Table of maximum shift of a host atom and defect formation energy for point defects in crystals that contain gallium

Listed are 10 point defects in crystals that contain gallium with their maximum shift of a host atom and defect formation energy, all calculated with SevenNet-l3i5 as implemented in SevenNet 0.13.0.

```
crystal	crystal structure	defect	max. shift of a host atom (Å)	defect formation energy (eV)
Ga3PO7	R3m	O interstitial, cell of 34 atoms	0.7	2.3
Ga2SiO5	Pnma	Si interstitial, cell of 33 atoms	1.0	3.8
ZnGaAgSe3	Cm	Zn-on-Ga antisite, cell of 36 atoms	0.1	0.3
Al3Ga2Sb2As3	Cm	Al-on-Ga antisite (next to 3 As and 1 Sb), cell of 30 atoms	0.0	-0.2
Al2GaIn3N6	P3m1	F interstitial, cell of 37 atoms	1.2	-1.7
AlGa5Se6	–	Se-on-Ga antisite (site 3 of 3), sheet, cell of 36 atoms	0.3	2.3
Ga3InSb2As2	Amm2	Sb-on-As antisite, cell of 32 atoms	0.1	0.4
Ga2AsP	P-4m2	H interstitial, cell of 33 atoms	0.5	0.8
Al2Ga2SiO8	C2/m	O vacancy (next to 2 Al and 1 Si), cell of 25 atoms	0.2	6.9
ZnGaTlO4	R3m	O vacancy (next to 1 Ga), cell of 27 atoms	0.4	2.5
```

The F interstitial in Al2GaIn3N6 has the largest maximum shift of a host atom in the table (1.2 Å), and the Al-on-Ga antisite in Al3Ga2Sb2As3 has the smallest maximum shift of a host atom (0.0 Å). The maximum shift of a host atom and the defect formation energy show no clear relation in this table. Defect energies are given for neutral defects, with atoms exchanged with the pure elements.